Computed band gaps in crystals of space group Imm2 that contain arsenic

I ran PBEsol calculations in GPAW for 11 crystals of space group Imm2 that contain arsenic, and the table gives the resulting band gaps. Before these runs, the structures had already been relaxed with r2SCAN. The mean atomic mass did not need a calculation and simply followed from the chemical formula.

| crystal | mean atomic mass (u) | band gap (eV) |
|---|---|---|
| Al2GaAsP2 | 43 | 1.39 |
| Al2InAsP2 | 51 | 1.30 |
| B3SbAs2 | 51 | 0.82 |
| B3SbAsP | 43 | 0.56 |
| Al2GaSb2As | 74 | 0.52 |
| Al2InSbAs2 | 73 | 0.41 |
| AlIn2As3 | 80 | 0.27 |
| GaIn2Sb2As | 103 | 0.00 |
| AlIn2SbAs2 | 88 | 0.00 |
| GaIn2SbAs2 | 95 | 0.00 |
| AlIn2Sb2As | 96 | 0.00 |

I split the table into the 3 crystals that contain phosphorus and the remainder. The mean band gap was 1.08 eV for the first group and 0.25 eV for the second. Crystals with a higher mean atomic mass mostly had a smaller band gap. One exception was Al2InAsP2: its mean atomic mass was higher than that of B3SbAsP (51 u against 43 u), yet its band gap was larger (1.30 eV against 0.56 eV). The band gaps here were from PBEsol, which usually underestimates them compared with measurement.